**Maximum atomic spin moment and volume per atom: results for crystals that contain sodium**

Below are 10 crystals that contain sodium with their maximum atomic spin moment and volume per atom. We computed them with PBE, using VASP.

```
crystal	structure	max. spin moment of an atom (μB)	volume per atom (Å³)
Na3MnInTl	C222_1	3.8	27.9
Na8MnAs4	Fd-3m	2.9	25.0
Na6MnAs3P	P6_3mc	2.0	24.4
NaSr4Fe10P10	I4/m	0.0	16.4
Na5Ni9As7	P-6	0.0	15.3
KNaCoF4	I4mm	2.6	14.9
NaMn7O7F	P3m1	4.5	14.1
Na2CoPbO4	C2/m	2.6	12.5
NaLaRu2O6	Amm2	0.5	12.0
NaLiTiCoO4	Cm	2.5	10.2
```

Sorted by maximum atomic spin moment, the crystals show no clear pattern in volume per atom. For the 4 crystals that contain manganese, the volume per atom averages 22.8 Å³. The remaining crystals average 13.6 Å³. The largest volume per atom is found for Na3MnInTl (27.9 Å³), the smallest volume per atom for NaLiTiCoO4 (10.2 Å³).